### Crystals that contain arsenic: band gaps

For 15 crystals that contain arsenic, the band gaps given here were calculated with HSE06, using VASP 6.6.1. Before these calculations, the structures were relaxed with r2SCAN. The mean atomic mass is taken from the formula of each crystal, not from the calculations.

```
crystal              mean atomic mass (u)  band gap (eV)
Cu3AsSe4 (Amm2)                     72.68          0.000
Y3Sc2InAs6 (P3m1)                   76.75          0.000
Ge3As4 (P6_3/m)                     73.94          0.000
In2SbAs (P4/nmm)                   106.58          0.000
Nb2As3P (Cm)                        73.59          0.000
GaIn4As5 (Cm)                       90.36          0.337
MgCdAsCl (P3m1)                     61.77          0.358
Ga7Sb2As4P (R3m)                    75.87          0.437
In2AsP (Ima2)                       83.88          0.858
Al2Ga2SbAs2P (Aem2)                 62.00          1.466
Mg3As2 (P4_2/nmc)                   44.55          1.927
AlAs (zinc blende)                  50.95          2.118
Al3AsP2 (I-4m2)                     36.30          2.183
Al2AsP (P3m1)                       39.96          2.337
Ga3AsP2O12 (C2)                     29.89          5.928
```

Where the mean atomic mass is higher, the band gap is mostly smaller. For In2AsP (mean atomic mass 83.88 u, band gap 0.858 eV) and Cu3AsSe4 (mean atomic mass 72.68 u, band gap 0.000 eV), the tendency fails: the higher mean atomic mass belongs to In2AsP, yet its band gap is larger.